Band gap and effective electron mass for a set of crystals of space group P-4m2

The band gap and effective electron mass in this table were calculated for 8 crystals of space group P-4m2 with PBE. The calculations were run in CP2K 2026.2. All structures used here had first been relaxed with r2SCAN. The mean atomic mass is taken from the formula of each crystal, not from the calculations. Band gaps calculated with PBE are usually smaller than measured ones. The calculations say nothing about whether all of these crystals can be made. A number of them are known only in theory.

| crystal | band gap (eV) | electron mass (mₑ) | mean atomic mass (u) |
|---|---|---|---|
| HfGeO4 | 1.211 | 0.26 | 53 |
| ZrGeO4 | 1.073 | 0.26 | 38 |
| RbTiCuN2 | 0.788 | 0.42 | 45 |
| AlB3N4 | 3.372 | 0.47 | 14 |
| Hf4SiGeSn2O16 | 3.419 | 0.51 | 55 |
| Zr2Hf4SiGeO16 | 3.906 | 0.55 | 52 |
| LaTaO4 | 2.068 | 0.83 | 64 |
| Hf4Ti2SiGeO16 | 3.758 | 1.71 | 49 |

Of all entries, RbTiCuN2 has the smallest band gap at 0.788 eV, and Zr2Hf4SiGeO16 the largest at 3.906 eV. Taken as a whole, the table shows a tendency for the effective electron mass to be larger in crystals whose band gap is larger. Not every pair follows the pattern. For Hf4SiGeSn2O16 and LaTaO4, the band gaps are 3.419 eV and 2.068 eV, so Hf4SiGeSn2O16 has the larger band gap, yet the effective electron masses are 0.51 mₑ and 0.83 mₑ, and the effective electron mass of Hf4SiGeSn2O16 is the smaller one. Averaged over the 3 crystals that contain silicon, the band gap is 3.694 eV, compared with 1.702 eV for the rest.